**Lattice parameter b and volume per atom for crystals of space group P2/m that contain tellurium**

Each row is one of 11 crystals of space group P2/m that contain tellurium. The columns hold lattice parameter b and volume per atom. The values come from PBEsol calculations run in the unnamed plane-wave code.

| crystal | b (Å) | volume per atom (Å³) |
|---|---|---|
| CrMoTe2C2 | 3.13 | 16.2 |
| Zn4Te2SeS | 3.78 | 19.8 |
| Ge4Te2SeS | 4.02 | 22.9 |
| Cd4Te2SeS | 4.04 | 23.9 |
| TiNiTe4 | 3.76 | 24.2 |
| Li2YSbTe2Se2 | 4.16 | 25.2 |
| Sn4Te2SeS | 4.30 | 27.9 |
| BeSnPb2Te4 | 4.31 | 28.9 |
| ZnSnPb2Te4 | 4.38 | 30.0 |
| Pb4Te2SeS | 4.40 | 30.1 |
| MgSnPb2Te4 | 4.44 | 31.0 |

A larger volume per atom tends to go with a larger lattice parameter b. TiNiTe4 and Ge4Te2SeS are one exception to this. The volume per atom of TiNiTe4 is larger (24.2 Å³ against 22.9 Å³). Its lattice parameter b is smaller (3.76 Å against 4.02 Å). The lattice parameter b ranges from 3.13 Å for CrMoTe2C2 to 4.44 Å for MgSnPb2Te4.